We run LAK calculations in VASP on 6 crystals with the rock-salt structure and collect their effective electron mass and mean nearest-neighbour distance in the table below. The formula alone fixes the mean atomic mass, so that column needs no calculation.

```
crystal  electron mass (mₑ)  mean nearest-neighbour distance (Å)  mean atomic mass (u)
NaBr                  0.333                                2.936                    51
SrS                   0.436                                3.038                    60
CsF                   0.411                                3.004                    76
CsCl                  0.415                                3.482                    84
CsBr                  0.382                                3.640                   106
CsI                   0.351                                3.879                   130
```

The table shows a clear tendency. Crystals whose mean atomic mass is higher mostly have a mean nearest-neighbour distance that is larger too. Not every pair follows it. CsF has a mean atomic mass of 76 u and SrS one of 60 u, but the mean nearest-neighbour distance of CsF is 3.004 Å, which is smaller than the 3.038 Å of SrS. In the series CsF 3.004 Å, CsCl 3.482 Å, CsBr 3.640 Å, CsI 3.879 Å, one element moves down its group, and the mean nearest-neighbour distance climbs at every step. Of all these crystals, NaBr shows the smallest mean nearest-neighbour distance at 2.936 Å, while CsI reaches 3.879 Å, the largest mean nearest-neighbour distance here.